The table below lists the density, formation energy and mean nearest-neighbour distance I have calculated so far for 10 crystals of space group P6_3/mmc that contain lead, using PBEsol in the unnamed code. I list the mean atomic mass for reference. It comes from the chemical formula, not from the calculations.

```
crystal  mean atomic mass (u)  density (g/cm³)  formation energy (eV/atom)  mean nearest-neighbour distance (Å)
CaPb2                     151              8.2                      -0.340                               3.2841
Ag2SiPb                   113              8.7                       0.533                               2.8028
LiSnPb                    111              7.2                      -0.130                               3.0924
Nb2PbC                    101             10.4                      -0.370                               2.4018
ZnSiPb                    100              8.0                       0.472                               2.8883
LiGePb                     96              7.2                      -0.055                               2.9419
NbPbS2                     91              7.1                      -0.992                               2.5678
Pb3BPO3                    89              8.3                      -1.119                               2.0328
LiSiPb                     81              6.5                       0.091                               2.8796
Li2SiPb                    62              4.8                       0.080                               2.7957
```

The density ranges from 4.8 g/cm³ for Li2SiPb to 10.4 g/cm³ for Nb2PbC. As far as I can see, the mean atomic mass tends to follow the density: where the density is higher, the mean atomic mass is usually higher too. I note an exception in Pb3BPO3 compared with LiSnPb: its density is higher (8.3 g/cm³ versus 7.2 g/cm³), while its mean atomic mass is lower (89 u versus 111 u). LiSnPb is less dense than Pb3BPO3 even though its atoms are heavier. The reason is that they take up more room: the volume per atom is 25.60 Å³ against 17.80 Å³. Since density is the mean atomic mass divided by the volume per atom, this accounts for the difference. Among the crystals that contain lithium, 4 in all, the density averages 6.4 g/cm³, against 8.4 g/cm³ for the others.